Calculated electron affinity and minimum direct gap for a set of films that contain barium

Tabulated are calculated electron affinity and minimum direct gap (HSEsol, VASP) for 6 films that contain barium. The calculations use structures previously relaxed with PBE.

```
crystal         crystal structure                     film  electron affinity (eV)  minimum direct gap (eV)
BaCl2(110)               fluorite                   15.5 Å                   1.197                     5.96
BaSrH4(101)                P4/mmm                    7.1 Å                   2.091                     2.88
BaSnF6(11-20)                 R-3                   11.4 Å                   3.799                     7.19
BaMgAg2O4(001)                  –   9 Å, Mg at the surface                   4.425                     1.89
BaYbPBr(11-20)                R3m                    4.4 Å                   1.919                     1.90
Ba2Sr3O5(001)                   –  13 Å, Ba at the surface                   1.033                     2.50
```

Electron affinity and minimum direct gap show no clear relation in this table. The minimum direct gap is largest for BaSnF6(11-20), at 7.19 eV, and smallest for BaMgAg2O4(001), at 1.89 eV.